I calculated the band gap and formation energy of 11 crystals that contain chlorine with PBEsol in Quantum ESPRESSO 7.5, and the table below lists the results.

| crystal | band gap (eV) | formation energy (eV/atom) |
|---|---|---|
| Cu2NCl (C2) | 0.000 | 0.1591 |
| Cu2AuCl3 (Cmc2_1) | 0.310 | −0.2666 |
| Cs4As3Cl3 (Cm) | 0.458 | −1.0791 |
| Sn2NClF4 (Pmmm) | 0.000 | −1.2283 |
| CsSnBrCl2 (P4/mmm) | 0.263 | −1.4446 |
| Cs4VGaCl12 (R-3m) | 0.000 | −1.5820 |
| Cs6ZnCdCl10 (I-42m) | 3.826 | −1.7904 |
| Cs3ZnCl5 (I4/mcm) | 4.380 | −1.8233 |
| K2TiCl6 (Fm-3m) | 2.044 | −1.8638 |
| Cs4Cl3F (Pm-3m) | 4.484 | −2.1338 |
| LaYBr3Cl3 (P-6) | 3.421 | −2.2784 |

- There is a tendency for the band gap to be smaller in crystals whose formation energy is higher, but it does not hold for every pair.
- An exception I find is Cu2AuCl3, whose formation energy (−0.2666 eV/atom) is higher than that of Cs4VGaCl12 (−1.5820 eV/atom) while its band gap (0.310 eV) is larger than that of Cs4VGaCl12 (0.000 eV).
- Cs4As3Cl3 and CsSnBrCl2 are another exception: Cs4As3Cl3 has the higher formation energy (−1.0791 eV/atom against −1.4446 eV/atom), yet its band gap is larger (0.458 eV against 0.263 eV).
- The highest formation energy here belongs to Cu2NCl, at 0.1591 eV/atom. At the other end is LaYBr3Cl3, with −2.2784 eV/atom.